The mean nearest-neighbour distance and lattice parameter c of crystals with the hcp structure from calculation

For 10 crystals with the hcp structure, the table gives the mean nearest-neighbour distance and lattice parameter c as calculated with rev-vdW-DF2 in VASP.

```
crystal  mean nearest-neighbour distance (Å)  c (Å)
Be                                     2.209   3.56
Rh                                     2.682   4.36
Pd                                     2.744   4.60
Si                                     2.703   4.61
Pt                                     2.747   4.75
Ag                                     2.897   4.75
Mg                                     3.169   5.16
Sb                                     3.307   5.28
Sn                                     3.344   5.64
Pb                                     3.475   5.90
```

In general, the mean nearest-neighbour distance is larger for crystals whose lattice parameter c is larger. Si runs against this tendency: its lattice parameter c is larger than that of Pd (4.61 Å vs. 4.60 Å), but its mean nearest-neighbour distance is smaller (2.703 Å vs. 2.744 Å). In the table, the largest mean nearest-neighbour distance belongs to Pb (3.475 Å) and the smallest mean nearest-neighbour distance to Be (2.209 Å).